The table lists density, band gap and formation energy for 7 crystals that contain barium, calculated with vdW-DF-cx in SIESTA. The mean atomic mass needs no calculation, since the formula already fixes it.

```
crystal             mean atomic mass (u)  density (g/cm³)  band gap (eV)  formation energy (eV/atom)
BaS (P6_3/mmc)                     84.70            3.594            2.9                      -2.229
BaS (NiAs type)                    84.70            4.317            2.3                      -2.312
BaS (CsCl type)                    84.70            5.096            1.4                      -2.284
Ba3Sc2HfO9 (P-3m1)                 54.96            6.310            0.0                      -3.426
Ba3CdFe2O6 (C2/m)                  61.01            6.417            0.0                      -2.087
Ba2TiPbO6 (P4/mmm)                 62.57            7.249            0.4                      -2.664
Ba2HfPbO6 (P4/mmm)                 75.63            8.244            1.1                      -2.788
```

There is a tendency for the band gap to be larger in crystals whose mean atomic mass is higher. The 3 crystals that contain sulfur have a mean band gap of 2.2 eV. The others average 0.4 eV.